### Table of formation energy and effective hole mass for crystals of space group P1

Here you find calculated formation energy and effective hole mass for 18 crystals of space group P1. The method is PBEsol, and the program is the unnamed code.

| crystal | formation energy (eV/atom) | hole mass (mₑ) |
|---|---|---|
| ZrHf3O8 | -3.5357 | 1.946 |
| Zr3HfO8 | -3.5163 | 1.911 |
| Ta3NbO10 | -2.8402 | 3.941 |
| TaVMoO8 | -2.3500 | 1.790 |
| AlInSO2 | -1.7439 | 1.422 |
| MgZnSn6O8 | -1.4170 | 1.050 |
| Mg3ZnSi4N8 | -1.1838 | 1.211 |
| Zn10TeSe3S6 | -0.7224 | 0.318 |
| AlGaCu2SeS3 | -0.6769 | 0.406 |
| ZnGa2CdCu2S6 | -0.6341 | 0.318 |
| MgZnCd2Te2Se2 | -0.6122 | 0.224 |
| MgZnCd6Hg2Se10 | -0.5626 | 0.111 |
| Zn2HgS3 | -0.4724 | 0.550 |
| Al5Ga2InAs2P6 | -0.4456 | 0.308 |
| Al3Ga3As4P2 | -0.4117 | 0.202 |
| Zn2HgSe3 | -0.3880 | 0.471 |
| Mg2GeSnAsP3 | -0.2803 | 0.255 |
| Mg2GeSnAs3P | -0.2582 | 0.175 |

Of all crystals in the table, Ta3NbO10 has the largest effective hole mass (3.941 mₑ). MgZnCd6Hg2Se10 has the smallest effective hole mass (0.111 mₑ). Crystals with a larger effective hole mass tend to have a lower formation energy. Take Zn2HgSe3 and MgZnCd2Te2Se2. The effective hole mass of Zn2HgSe3 is larger (0.471 mₑ vs. 0.224 mₑ), but its formation energy is higher (-0.3880 eV/atom vs. -0.6122 eV/atom). This goes against the trend. Of the crystals listed, 6 contain oxygen. Their effective hole mass averages 2.010 mₑ, against 0.379 mₑ for the others.